The density of states near the Fermi level and surface energy of 8 films with (11-20) faces that contain silicon appear in the table that follows. They come from calculations with LDA, carried out in GPAW 26.7.0.

```
crystal	crystal structure	film	DOS within 0.2 eV of the Fermi level (states/eV per atom)	surface energy (J/m²)
MoSiC2(11-20)	P6_3mc	7.7 Å	0.53	2.3
Si2GeC(11-20)	P3m1	5.1 Å	0.26	0.8
Si2Ge5C(11-20)	P3m1	5.6 Å	0.30	0.9
SrCuAgSi(11-20)	R3m	6.3 Å	0.47	1.0
Ni2PdPtSi2(11-20)	P3m1	5.8 Å	0.53	2.0
Si3Ge2C(11-20)	P3m1	5.4 Å	0.41	0.9
BaSi2(11-20)	P6/mmm	8.1 Å	0.30	0.6
CoNiSi4(11-20)	R-3m	7.5 Å	0.38	1.9
```

As a general tendency, where the surface energy is higher, the density of states near the Fermi level is higher too. Compare Si2GeC(11-20) with BaSi2(11-20). The surface energy of Si2GeC(11-20) is higher (0.8 J/m² against 0.6 J/m²), while its density of states near the Fermi level is lower (0.26 states/eV per atom against 0.30 states/eV per atom). Splitting the table, the mean surface energy is 0.9 J/m² for the 3 crystals that contain germanium and 1.6 J/m² for the remaining ones.